Here are calculated values for 16 crystals that contain hafnium, covering density and effective electron mass, obtained with LAK using VASP. The mean atomic mass given in the table is derived from the formula alone.

```
crystal               density (g/cm³)  electron mass (mₑ)  mean atomic mass (u)
Hf2TiSnPb4O12 (I4mm)            9.167                 0.3                    77
HfSnS4 (Imma)                   4.901                 0.3                    71
KHf2BiO6 (I-42m)                8.512                 0.5                    70
CaHf2PbO6 (Pmm2)                8.190                 0.9                    70
BaSrHfSnO6 (F-43m)              7.230                 0.4                    62
HfSiC2 (P3m1)                   7.188                 0.7                    58
ZrHf2GeO8 (P-42m)               8.235                 1.8                    54
KScHf2O6 (Pmm2)                 6.264                 0.9                    54
HfCdMoO6 (P312)                 6.816                 1.4                    54
HfGeO4 (I4_1/a)                 8.255                 0.8                    53
Hf2SiGeO8 (C2/m)                7.609                 0.4                    49
HfTiO4 (R-3m)                   7.900                 1.3                    48
HfGe2SnO8 (Cmm2)                7.183                 0.3                    48
HfSiGeSnO8 (Imm2)               6.867                 0.3                    44
ZrHfSi2O8 (Immm)                6.085                 0.6                    38
CaHfAl2O6 (P4/mmm)              6.262                 0.6                    37
```

Sorting by effective electron mass tells little about the density here, as the two do not appear to be related. For the 5 crystals that contain tin, the mean effective electron mass is 0.3 mₑ. The rest of the table averages 0.9 mₑ.